# Computed distance to the site's neighbours and change in volume per atom of selected point defects in crystals that contain tellurium

For 7 point defects in crystals that contain tellurium, we calculated the distance to the site's neighbours and change in volume per atom with rVV10, using Quantum ESPRESSO 7.5, and collect the results in the following table.

```
crystal      crystal structure                      defect  mean distance to neighbours (Å)  change in volume (%)
WMoTe3S                   P3m1  Hf-doped, cell of 24 atoms                            2.721                  2.35
ScGe2SbTe5                P3m1  Se-doped, cell of 36 atoms                            2.834                 −0.77
Sc2GeSb2Te7               P3m1   I-doped, cell of 36 atoms                            3.061                  0.87
HgTe               zinc blende                       25% I                            3.160                  7.21
WMo3Te7Se                 P3m1                    16.7% Bi                            3.164                  3.68
Ge2Sb2Te5                P-3m1                    12.5% Pb                            3.232                 −0.30
BiTe                     P-3m1   I-doped, cell of 36 atoms                            3.325                  0.97
```

The largest change in volume per atom in the table belongs to HgTe with 25% I, with 7.21 %, and the smallest change in volume per atom to Se-doped ScGe2SbTe5, with −0.77 %. The change in volume per atom does not follow the distance to the site's neighbours in any obvious way here. The mean change in volume per atom is −0.07 % for the 3 crystals that contain germanium and 3.55 % for all other entries.